# Crystals with the rock-salt structure: band gap and lattice parameter a

This table holds calculated band gap and lattice parameter a for 10 crystals with the rock-salt structure. The method is PBE+SOC, and the program is VASP.

```
crystal  band gap (eV)   a (Å)
YBi               0.00  6.3253
GeTe              0.24  6.0184
MgTe              0.15  5.9758
YP                0.00  5.6684
MgSe              1.62  5.5050
MgS               2.72  5.2231
HfB               0.00  4.8329
HfC               0.00  4.6459
TiN               0.00  4.2519
MgO               4.48  4.2463
```

The band gap does not follow the lattice parameter a in any clear way. Lattice parameter a barely separates TiN from MgO (4.2519 Å, 4.2463 Å). Band gap does: 0.00 eV against 4.48 eV. The 4 crystals that contain magnesium have a mean band gap of 2.24 eV. The others average 0.04 eV. In the series MgO 4.48 eV, MgS 2.72 eV, MgSe 1.62 eV, MgTe 0.15 eV, one element moves down its group and the band gap falls at each step.